Comparing surface energy and work function across films with (111) faces

We calculated surface energy and work function for 10 films with (111) faces. The method was PBE and the program was VASP. The results are collected in the table below.

```
crystal     crystal structure    film  surface energy (J/m²)  work function (eV)
CdAu3(111)         Cu3Au type   9.7 Å                  0.618                 4.8
AuPt3(111)         Cu3Au type  11.6 Å                  1.220                 5.6
Mo(111)                   bcc   6.4 Å                  3.124                 3.9
Ru(111)                   fcc  17.6 Å                  2.324                 5.0
Au(111)                   bcc  16.2 Å                  0.857                 5.0
NiAg3(111)         Cu3Au type   6.9 Å                  0.875                 4.6
Cu3Pd(111)         Cu3Au type   6.4 Å                  1.285                 4.9
Ni(111)                   fcc  16.3 Å                  1.897                 5.0
LaPd3(111)         Cu3Au type   7.3 Å                  1.099                 3.6
Be2B(111)        antifluorite  13.2 Å                  1.912                 4.4
```

Put the work function column next to the surface energy column and no pattern appears. In this set there is no clear link between them. For the work function, a mean of 5.1 eV holds for the 3 crystals that contain gold, and a mean of 4.5 eV for the others. The largest work function in this set belongs to AuPt3(111), and the smallest work function belongs to LaPd3(111). Their values are 5.6 eV and 3.6 eV.